# Calculated maximum gap near the Fermi level and defect formation energy for point defects in crystals that contain nitrogen

The following table gathers the maximum gap near the Fermi level and defect formation energy of 20 point defects in crystals that contain nitrogen. All values come from calculations with LDA, carried out in VASP.

<table>
<tr><th>crystal</th><th>crystal structure</th><th>defect</th><th>max. gap near the Fermi level (eV)</th><th>defect formation energy (eV)</th></tr>
<tr><td>TiSiN2O</td><td>P2_1</td><td>Ti vacancy, cell of 29 atoms</td><td>2.0</td><td>13.68</td></tr>
<tr><td>AlN</td><td>wurtzite</td><td>N-on-Al antisite, cell of 36 atoms</td><td>1.7</td><td>13.02</td></tr>
<tr><td>Ge2SiN4</td><td>Pm</td><td>Si vacancy (site 2 of 2), cell of 27 atoms</td><td>2.5</td><td>11.06</td></tr>
<tr><td>Sc7AlN8</td><td>Cmmm</td><td>Sc vacancy (site 2 of 3), cell of 31 atoms</td><td>0.3</td><td>9.85</td></tr>
<tr><td>Ga3AlN4</td><td>Cmm2</td><td>Al vacancy, +1% biaxial strain in the (110) plane, cell of 31 atoms</td><td>1.9</td><td>9.84</td></tr>
<tr><td>Si3Ge3N8</td><td>R3</td><td>Ge vacancy, cell of 27 atoms</td><td>2.6</td><td>9.14</td></tr>
<tr><td>AlGaIn2N4</td><td>Pm</td><td>In interstitial, cell of 33 atoms</td><td>0.7</td><td>7.38</td></tr>
<tr><td>ScAl5N6</td><td>R3</td><td>N vacancy (site 2 of 4), cell of 23 atoms</td><td>1.6</td><td>5.46</td></tr>
<tr><td>ScAlN2</td><td>P3m1</td><td>Sc interstitial, cell of 37 atoms</td><td>1.7</td><td>5.06</td></tr>
<tr><td>GaN</td><td>zinc blende</td><td>N interstitial, cell of 33 atoms</td><td>1.2</td><td>4.60</td></tr>
<tr><td>Ge3N4</td><td>P31c</td><td>N vacancy (site 1 of 4), cell of 27 atoms</td><td>0.7</td><td>3.14</td></tr>
<tr><td>Sc3InN4</td><td>Pmmm</td><td>N vacancy (site 2 of 3), cell of 31 atoms</td><td>0.2</td><td>2.70</td></tr>
<tr><td>AlGaIn4N6</td><td>P3m1</td><td>N vacancy (site 4 of 6), cell of 35 atoms</td><td>0.5</td><td>2.56</td></tr>
<tr><td>Si2GeN4</td><td>P2_1/m</td><td>H interstitial, cell of 29 atoms</td><td>2.5</td><td>2.55</td></tr>
<tr><td>GaInN2</td><td>P3m1</td><td>N vacancy (next to 1 Ga and 3 In), cell of 35 atoms</td><td>1.3</td><td>1.91</td></tr>
<tr><td>Al5GaN6</td><td>Cm</td><td>Ga-on-Al antisite (site 2 of 5), cell of 36 atoms</td><td>3.8</td><td>1.88</td></tr>
<tr><td>GaIn2N3</td><td>P3m1</td><td>N vacancy (site 1 of 6), cell of 35 atoms</td><td>0.6</td><td>1.80</td></tr>
<tr><td>YAl2In2N5</td><td>R3m</td><td>N interstitial, cell of 41 atoms</td><td>0.4</td><td>1.32</td></tr>
<tr><td>Al2PN</td><td>R3m</td><td>P vacancy, cell of 27 atoms</td><td>0.4</td><td>1.06</td></tr>
<tr><td>SiGeN2O</td><td>Cc</td><td>Si-on-Ge antisite, cell of 30 atoms</td><td>4.0</td><td>-2.78</td></tr>
</table>

- Comparing the maximum gap near the Fermi level with the defect formation energy, we find no clear pattern connecting the two for these crystals.
- In the table, the Si-on-Ge antisite in SiGeN2O has the largest maximum gap near the Fermi level and the N vacancy in Sc3InN4 the smallest, with values of 4.0 eV and 0.2 eV respectively.
- The 5 crystals that contain silicon have a mean maximum gap near the Fermi level of 2.7 eV, while the remaining ones average 1.1 eV.